Computed work function and surface energy for a set of films with (001) faces that contain gold

The following table reports calculated work function and surface energy for 12 films with (001) faces that contain gold. The calculations were made with PBEsol, and GPAW 26.7.0 was used throughout.

| crystal | crystal structure | film | work function (eV) | surface energy (J/m²) |
|---|---|---|---|---|
| AuPd2(001) | Cmcm | 7.9 Å | 5.3 | 1.69 |
| MnAu2(001) | I4/mmm | 17.4 Å | 5.0 | 1.61 |
| Al2CuAu(001) | P2_1/m | 6.3 Å | 4.7 | 1.58 |
| BeAu(001) | P2_13 | 9.3 Å | 4.8 | 1.33 |
| AgAu6(001) | C2/m | 6.4 Å | 5.1 | 1.22 |
| Au(001) | fcc | 6.2 Å | 5.3 | 1.20 |
| Cd2Au3(001) | C2/m | 9.5 Å | 4.5 | 0.98 |
| CuAuSn2(001) | Pnnm | 8.6 Å | 4.5 | 0.89 |
| CuAuSn(001) | I4/mmm | 19.2 Å | 4.6 | 0.81 |
| In4Au(001) | Ccce | 9.6 Å | 3.9 | 0.71 |
| AgAu2Sn(001) | Cmcm | 12.3 Å | 4.7 | 0.63 |
| AuSn4(001) | Ccce | 6.4 Å | 4.1 | 0.57 |

Crystals with a larger work function tend, on the whole, to have a higher surface energy as well. Compare Au(001) and Al2CuAu(001): the work function is larger for Au(001) (5.3 eV against 4.7 eV), whereas the surface energy of Au(001) is lower (1.20 J/m² against 1.58 J/m²). This does not follow the tendency. Of the crystals in the table, AuPd2(001) has the highest surface energy, at 1.69 J/m², and AuSn4(001) the lowest, at 0.57 J/m².